For 9 crystals that contain tin, the formation energy, band gap and volume per atom below were calculated with PBE in VASP.

\begin{tabular}{lrrrr}
\hline
crystal & structure & formation energy (eV/atom) & band gap (eV) & volume per atom (Å³) \\
\hline
Cs4SnPBr3 & P-6m2 & -1.1595 & 0.00 & 52.082 \\
La6SnPb & P4/mmm & -0.4376 & 0.00 & 32.580 \\
ZrSn3O8 & P3m1 & -1.7415 & 2.10 & 30.030 \\
Na2In3Sn2Pb & Pmmm & -0.1004 & 0.00 & 27.199 \\
SnO2 & I-42d & -1.3111 & 2.26 & 23.084 \\
YMn6Si3Ge2Sn & P-6m2 & -0.3116 & 0.00 & 14.508 \\
HfSn3O8 & P2/m & -2.1175 & 1.34 & 12.647 \\
Hf2GeSnO8 & Immm & -2.5501 & 1.87 & 11.960 \\
Mg2TiSnO6 & R3 & -2.5095 & 3.05 & 11.113 \\
\hline
\end{tabular}

As a rule, a larger band gap goes with a lower formation energy in this table. SnO2 runs against this: its band gap is larger than that of HfSn3O8 (2.26 eV against 1.34 eV), but its formation energy is higher (−1.3111 eV/atom against −2.1175 eV/atom). Mean band gap: 2.12 eV for the 5 crystals that contain oxygen, 0.00 eV for the rest.